Calculated formation energy, product of resistivity and mean free path and basal-plane Drude plasma energy of crystals that contain tantalum

The table lists the formation energy, product of resistivity and mean free path and basal-plane Drude plasma energy of 10 crystals that contain tantalum, calculated with PBE in GPAW 26.7.0.

```
crystal           formation energy (eV/atom)  resistivity × mean free path (×10⁻¹⁶ Ω m²)  basal-plane Drude plasma energy (eV)
TaB2 (P6/mmm)                         −0.653                                         5.8                                 8.890
TaNbC2 (R-3m)                         −0.651                                         7.9                                 7.344
TiTaAg2 (P4/mmm)                       0.213                                         7.9                                 6.379
TiTaB2 (R-3m)                         −0.520                                         9.0                                 6.179
TiTaC2 (R-3m)                         −0.824                                         9.5                                 6.035
TaW2 (I4/mmm)                         −0.106                                        10.1                                 6.720
TiTaAl2 (P4/mmm)                      −0.314                                        10.2                                 4.998
ZrTaC2 (R-3m)                         −0.852                                        10.4                                 5.902
TiTaAl2 (I4/mmm)                      −0.330                                        10.8                                 4.818
TiTaSi2 (R-3m)                        −0.270                                        12.0                                 4.473
```

Crystals with a larger product of resistivity and mean free path mostly have a lower basal-plane Drude plasma energy. TaW2 and TiTaB2 go against it. Although the product of resistivity and mean free path of TaW2 (10.1 ×10⁻¹⁶ Ω m²) is larger than that of TiTaB2 (9.0 ×10⁻¹⁶ Ω m²), its basal-plane Drude plasma energy (6.720 eV) is higher than the 6.179 eV of TiTaB2.